This table collects 12 crystals that contain cadmium together with their mean nearest-neighbour distance and Poisson's ratio. The values come from calculations with r2SCAN, run in the unnamed plane-wave code.

<table>
<tr><th>crystal</th><th>mean nearest-neighbour distance (Å)</th><th>Poisson's ratio</th></tr>
<tr><td>ZnCdSn2O4 (P4/mmm)</td><td>2.38</td><td>0.37</td></tr>
<tr><td>CdCu2SiTe4 (Aem2)</td><td>2.57</td><td>0.33</td></tr>
<tr><td>Cd2SnO4 (spinel)</td><td>2.07</td><td>0.37</td></tr>
<tr><td>ZnCdAs4 (F222)</td><td>2.50</td><td>0.27</td></tr>
<tr><td>K2ZnCdSb2 (P-6m2)</td><td>3.05</td><td>0.22</td></tr>
<tr><td>MgCd3Se2S2 (Cmm2)</td><td>2.53</td><td>0.36</td></tr>
<tr><td>Zn5CdTe5S (P3m1)</td><td>2.59</td><td>0.31</td></tr>
<tr><td>Cd2AsH (P4/mmm)</td><td>2.38</td><td>0.42</td></tr>
<tr><td>MgCdS2 (P-4m2)</td><td>2.48</td><td>0.36</td></tr>
<tr><td>ZnCdCu2O4 (P4/mmm)</td><td>2.19</td><td>0.39</td></tr>
<tr><td>Mg2Cd3Se5 (I-4m2)</td><td>2.61</td><td>0.36</td></tr>
<tr><td>AlCd2Cu5 (I4/mmm)</td><td>2.56</td><td>0.33</td></tr>
</table>

Of all the crystals in the table, K2ZnCdSb2 has the largest mean nearest-neighbour distance, 3.05 Å, and Cd2SnO4 has the smallest, 2.07 Å. Crystals with a higher Poisson's ratio mostly have a smaller mean nearest-neighbour distance. Mg2Cd3Se5 and ZnCdAs4 go against this. With 0.36, Mg2Cd3Se5 has the higher Poisson's ratio (for ZnCdAs4 it is 0.27), but the mean nearest-neighbour distance of Mg2Cd3Se5, 2.61 Å, is larger than that of ZnCdAs4, 2.50 Å.